The maximum zone-centre phonon frequency without LO shift and elastic constant C11 shown for these 11 crystals of space group P3m1 that contain lead are calculated values, obtained with PET-OMAD-S in UPET 0.3.1. The mean atomic mass is not a calculated result. It follows directly from the chemical formula. Not all of these crystals are known to be makeable. Calculations like these cannot settle that, and some of the crystals exist only on paper.

| crystal | mean atomic mass (u) | max. phonon at Γ, no LO shift (cm⁻¹) | C11 (GPa) |
|---|---|---|---|
| CaPb2BiAs | 147.7 | 120.9 | 45 |
| GeSnPb4 | 170.0 | 180.3 | 46 |
| Ge2SnPb3 | 147.6 | 196.7 | 52 |
| AlGePbH | 77.0 | 1328.5 | 54 |
| GeSn2Pb | 129.3 | 198.0 | 60 |
| GePb2C | 124.8 | 430.6 | 67 |
| CaAl2SiPb | 65.9 | 320.6 | 78 |
| Ge7Pb | 89.5 | 265.9 | 92 |
| GePbC | 97.3 | 683.9 | 136 |
| Ge4PbC3 | 66.7 | 814.1 | 162 |
| Si4PbC5 | 38.0 | 898.0 | 380 |

Crystals with a higher maximum zone-centre phonon frequency without LO shift tend to have a lower mean atomic mass. The rule does not hold for every pair. AlGePbH has a higher maximum zone-centre phonon frequency without LO shift than CaAl2SiPb (1328.5 cm⁻¹ against 320.6 cm⁻¹), yet a higher mean atomic mass (77.0 u against 65.9 u). GePb2C and Ge7Pb likewise do not follow the rule. The maximum zone-centre phonon frequency without LO shift of GePb2C is 430.6 cm⁻¹ and thus higher than that of Ge7Pb at 265.9 cm⁻¹, whereas the mean atomic mass of GePb2C, 124.8 u, is higher than that of Ge7Pb, 89.5 u.